## Density of states near the Fermi level, formation energy and mean nearest-neighbour distance for a set of crystals that contain nickel

For 7 crystals that contain nickel, the density of states near the Fermi level, formation energy and mean nearest-neighbour distance were calculated with LDA using VASP, and the results are collected in the following table. The mean atomic mass in the table is not a result of the calculations but follows from the formula.

```
crystal	DOS within 0.2 eV of the Fermi level (states/eV per atom)	mean atomic mass (u)	formation energy (eV/atom)	mean nearest-neighbour distance (Å)
NiAgSn (I4/mmm)	0.617	95	-0.037	2.63
Fe2Ni2Pd5Si (P4/mmm)	1.109	79	-0.049	2.55
SrNiGe3 (I4mm)	0.317	73	-0.561	2.50
AlNi2Bi (Pmn2_1)	0.532	88	-0.229	2.46
Al2Ni (P-3m1)	0.392	38	-0.328	2.43
NiSiC (half-Heusler)	0.271	33	0.791	2.15
NiB (Cmcm)	0.273	35	-0.310	1.92
```

Among these crystals, the largest mean nearest-neighbour distance belongs to NiAgSn (2.63 Å) and the smallest mean nearest-neighbour distance to NiB (1.92 Å). On the whole, a larger mean nearest-neighbour distance goes with a higher mean atomic mass in this table. Fe2Ni2Pd5Si and AlNi2Bi run against this tendency: the mean nearest-neighbour distance of Fe2Ni2Pd5Si is larger (2.55 Å against 2.46 Å), yet its mean atomic mass is lower (79 u against 88 u).